**Results for sheets that contain chromium: ionisation energy and maximum atomic spin moment**

We calculate the ionisation energy and maximum atomic spin moment of 6 sheets that contain chromium with r2SCAN, using VASP, and collect the results in the table below. A relaxation with rev-vdW-DF2 precedes these calculations and fixes the structures.

```
crystal            form  ionisation energy (eV)  max. spin moment of an atom (μB)
CrPS4          2 layers                    6.08                              2.97
CrBr3      single layer                    6.96                              3.04
CrSBr          2 layers                    6.39                              3.05
CrAgP2Se6  single layer                    5.68                              3.08
CrSiTe3    single layer                    5.15                              3.30
CrGeTe3        2 layers                    5.17                              3.30
```

CrBr3 has the highest ionisation energy in the table (6.96 eV), and CrSiTe3 has the lowest ionisation energy (5.15 eV). Sorting by maximum atomic spin moment, we find that the ionisation energy mostly falls as the maximum atomic spin moment rises. A case that does not fit is the comparison of CrBr3 (maximum atomic spin moment 3.04 μB, ionisation energy 6.96 eV) with CrPS4 (maximum atomic spin moment 2.97 μB, ionisation energy 6.08 eV), where the larger maximum atomic spin moment is accompanied by a higher ionisation energy.